**Computed minimum optical phonon frequency, mean nearest-neighbour distance and maximum zone-centre phonon frequency without LO shift across crystals of space group P3m1**

The table below lists the minimum optical phonon frequency, mean nearest-neighbour distance and maximum zone-centre phonon frequency without LO shift of 10 crystals of space group P3m1, all calculated with PBEsol in the unnamed plane-wave code.

| crystal | min. optical phonon at Γ (cm⁻¹) | mean nearest-neighbour distance (Å) | max. phonon at Γ, no LO shift (cm⁻¹) |
|---|---|---|---|
| Si3SnO8 | -194 | 1.63 | 1205 |
| SiSnC2 | 166 | 1.95 | 795 |
| HfMoCO | 139 | 2.21 | 683 |
| HfAlCN | 89 | 2.14 | 660 |
| TiNbC | 190 | 2.13 | 633 |
| Ta3MoN2 | 57 | 2.14 | 565 |
| ZnGeO2 | -37 | 1.98 | 540 |
| Al2InAs3 | 47 | 2.48 | 363 |
| Ti2CuAg | 75 | 2.68 | 282 |
| CuAuPd2 | 56 | 2.65 | 238 |

On the whole, the maximum zone-centre phonon frequency without LO shift falls as the mean nearest-neighbour distance rises: where the mean nearest-neighbour distance is larger, the maximum zone-centre phonon frequency without LO shift is usually lower. You can see an exception in HfMoCO and ZnGeO2: HfMoCO has the larger mean nearest-neighbour distance of the two, 2.21 Å compared with 1.98 Å, and still its maximum zone-centre phonon frequency without LO shift (683 cm⁻¹) is higher than that of ZnGeO2 (540 cm⁻¹).

When you look through the phonon frequencies in the table, keep in mind that a negative value stands for an imaginary frequency, so any such value shows that the structure is not stable in this form.